## Results for crystals of space group I-4m2: mean nearest-neighbour distance, effective electron mass and band gap

The table below collects the mean nearest-neighbour distance, effective electron mass and band gap of 10 crystals of space group I-4m2, all of which were calculated with vdW-DF-C09 in SIESTA 5.4.2.

\begin{tabular}{lrrr}
\hline
crystal & mean nearest-neighbour distance (Å) & electron mass (mₑ) & band gap (eV) \\
\hline
NbInSi2O8 & 1.72 & 1.55 & 2.8 \\
Mg4CdS5 & 2.47 & 0.25 & 2.7 \\
Mg3TeSe2 & 2.64 & 0.19 & 2.1 \\
Si4SnC5 & 1.94 & 0.29 & 1.1 \\
Al2CuAsSe2 & 2.44 & 0.14 & 0.8 \\
GeSnO4 & 1.95 & 0.21 & 0.6 \\
InSi2SbO8 & 1.73 & 0.26 & 0.6 \\
Cd3TeSe2 & 2.68 & 0.05 & 0.5 \\
Lu2VAsS8 & 2.28 & 0.44 & 0.4 \\
Zn2HgTe3 & 2.71 & 0.04 & 0.4 \\
\hline
\end{tabular}

Of all the crystals listed, Zn2HgTe3 shows the largest mean nearest-neighbour distance (2.71 Å), while the smallest mean nearest-neighbour distance belongs to NbInSi2O8 (1.72 Å). As a rough tendency, rather than a strict rule, the mean nearest-neighbour distance is smaller for those crystals whose effective electron mass is larger. The comparison between Lu2VAsS8 and InSi2SbO8 does not fit this picture. The effective electron mass of Lu2VAsS8 is 0.44 mₑ, larger than the 0.26 mₑ of InSi2SbO8, but the mean nearest-neighbour distance of Lu2VAsS8 is larger, at 2.28 Å compared with 1.73 Å.